**Volume per atom and density computed for crystals that contain indium**

For 13 crystals that contain indium we calculated the volume per atom and density with PET-OMAD-S+D3(BJ), using UPET 0.3.1, and the results are collected in the table below. Unlike the other columns, the mean atomic mass comes straight from the chemical formula and was not calculated.

| crystal | volume per atom (Å³) | density (g/cm³) | mean atomic mass (u) |
|---|---|---|---|
| GaInSb2 (F-43m) | 30.40 | 5.85 | 107 |
| In4SbAs3 (Cm) | 28.79 | 5.81 | 101 |
| Ga2In4Sb3As3 (C2) | 28.18 | 5.84 | 99 |
| AlIn4As5 (R3m) | 26.30 | 5.44 | 86 |
| In2AsP (Cm) | 25.98 | 5.36 | 84 |
| GaIn3As3P (R3m) | 25.39 | 5.48 | 84 |
| AlIn2As3 (P3m1) | 25.59 | 5.21 | 80 |
| Al2In5As6P (Imm2) | 25.42 | 5.17 | 79 |
| Ga4InP5 (I-4m2) | 20.52 | 4.44 | 55 |
| Y3AlGa3InN8 (Pm) | 13.78 | 5.49 | 46 |
| Y2Sc2AlInN6 (P2/m) | 11.80 | 5.79 | 41 |
| Y3ScAl6In2N12 (P31m) | 13.11 | 4.60 | 36 |
| InP3O9 (Cc) | 13.02 | 3.45 | 27 |

- Across the table, the density ranges from 3.45 g/cm³ for InP3O9 to 5.85 g/cm³ for GaInSb2.
- The density tends to follow the mean atomic mass, being higher for most crystals whose mean atomic mass is higher.
- In2AsP and Y2Sc2AlInN6 run against this tendency. Although the mean atomic mass of In2AsP is higher, 84 u as against 41 u, its density (5.36 g/cm³) is lower than that of Y2Sc2AlInN6 (5.79 g/cm³).
- The volume per atom of In2AsP is 25.98 Å³, against 11.80 Å³ for Y2Sc2AlInN6. Because density is the mean atomic mass divided by this volume, the extra room makes In2AsP the less dense crystal even though its atoms are heavier.
- AlIn2As3 and Y3AlGa3InN8 also go against the tendency: AlIn2As3 has the higher mean atomic mass (80 u against 46 u), yet its density is lower than that of Y3AlGa3InN8 (5.21 g/cm³ against 5.49 g/cm³).
- That AlIn2As3 is less dense than Y3AlGa3InN8 while having heavier atoms follows from the larger volume per atom of AlIn2As3, 25.59 Å³ against 13.78 Å³, as density is mean atomic mass over volume per atom.
- The 3 crystals that contain antimony have a mean density of 5.83 g/cm³, compared with 5.04 g/cm³ for the others.